Listed here are 11 crystals of space group P4/mmm with their bulk modulus and Young's modulus, calculated at the SevenNet-0 level using SevenNet.

| crystal | bulk modulus (GPa) | Young's modulus (GPa) |
|---|---|---|
| NaInS | 17.2 | 23.1 |
| LiBi | 33.6 | 24.3 |
| Sr2CrHgS4 | 41.4 | 36.6 |
| LiErAg2 | 52.5 | 49.1 |
| ZrHfGe2 | 106.1 | 84.7 |
| Sr2ZrIrO6 | 152.0 | 163.7 |
| CaHf2PbO6 | 166.9 | 212.4 |
| SrHf2PbO6 | 167.2 | 223.2 |
| MnFeNi6 | 171.5 | 155.7 |
| TaCo2Ir | 227.5 | 168.1 |
| ZrTiC2 | 251.5 | 393.2 |

- As a tendency, the Young's modulus and the bulk modulus rise together: the crystals whose Young's modulus is higher are mostly those whose bulk modulus is higher.
- CaHf2PbO6 does not fit this tendency: its Young's modulus is higher than that of MnFeNi6 (212.4 GPa against 155.7 GPa), yet its bulk modulus is lower (166.9 GPa against 171.5 GPa).
- SrHf2PbO6 and TaCo2Ir form another exception. In my results the Young's modulus of SrHf2PbO6 is 223.2 GPa and that of TaCo2Ir is 168.1 GPa, making it the higher Young's modulus of the two. The bulk modulus of SrHf2PbO6, however, is 167.2 GPa, which is lower than the 227.5 GPa found for TaCo2Ir.
- The bulk modulus ranges from 17.2 GPa for NaInS to 251.5 GPa for ZrTiC2.